**Numerical experiment: change in volume per atom, density of states near the Fermi level and distance to the site's neighbours of point defects in crystals that contain molybdenum**

r2SCAN+SOC calculations in the unnamed code supplied the change in volume per atom, density of states near the Fermi level and distance to the site's neighbours of the 10 point defects in crystals that contain molybdenum in the following table.

| crystal | crystal structure | defect | change in volume (%) | DOS within 0.4 eV of the Fermi level (states/eV per atom) | mean distance to neighbours (Å) |
|---|---|---|---|---|---|
| Ru3Mo | P6_3/mmc | 16.7% V | -0.595 | 1.005 | 2.6849 |
| BaMoO3 | cubic perovskite | Cs-doped, cell of 40 atoms | 0.105 | 0.374 | 2.9110 |
| GaMo2C | P6_3/mmc | W-doped, cell of 32 atoms | 0.011 | 0.553 | 2.0996 |
| MoSi2 | I4/mmm | Ge-doped, cell of 27 atoms | 0.691 | 0.096 | 2.6402 |
| Mo5B6 | Cmmm | 20% V | -2.333 | 0.391 | 2.2929 |
| Nb2AlMo2C3 | P6_3/mmc | 25% Cd | 1.009 | 0.417 | 3.0807 |
| InMo6As | Pm-3 | Hg-doped, cell of 32 atoms | -0.084 | 0.504 | 2.8154 |
| TaW2Mo2C5 | P3m1 | 25% Mn | -2.187 | 0.328 | 2.0636 |
| W4MoN5 | Amm2 | 12.5% Zr | 1.705 | 0.472 | 2.2329 |
| MoN | P6_3/mmc | 6.25% W | 0.121 | 0.397 | 2.1191 |

The change in volume per atom ranges from -2.333 % for Mo5B6 with 20% V to 1.705 % for W4MoN5 with 12.5% Zr. Whether the distance to the site's neighbours is high or low tells little about the change in volume per atom of these crystals. W-doped GaMo2C and TaW2Mo2C5 with 25% Mn are close in distance to the site's neighbours, at 2.0996 Å and 2.0636 Å, yet distinctly apart in change in volume per atom, at 0.011 % and -2.187 %.